The gap between filled and empty levels and maximum atomic spin moment of point defects in crystals that contain silicon

Calculations with PBE0@PBE, run in GPAW 26.7.0, supply the gap between filled and empty levels and maximum atomic spin moment of the 7 point defects in crystals that contain silicon in the table. The structures we use had previously been relaxed with a different method, PBE.

| crystal | crystal structure | defect | gap between filled and empty levels (eV) | max. spin moment of an atom (μB) |
|---|---|---|---|---|
| SiSn3O8 | Cmmm | N-doped, cell of 24 atoms | 3.395 | 0.31 |
| Si3GeO8 | P2/m | 12.5% N | 3.312 | 0.30 |
| Si5GeN8 | Pm | N interstitial, cell of 29 atoms | 2.926 | 0.18 |
| ZrHfSi2O8 | I-4m2 | 12.5% N | 2.784 | 0.28 |
| Si3Ge3N8 | Pm | 6.25% C | 2.564 | 0.23 |
| Si3N4 | P31c | N vacancy (site 1 of 4), cell of 27 atoms | 1.893 | 0.21 |
| LiSiNO | Pca2_1 | Li-on-Si antisite, cell of 32 atoms | 1.800 | 0.37 |

We find no clear connection between the gap between filled and empty levels and the maximum atomic spin moment among these crystals.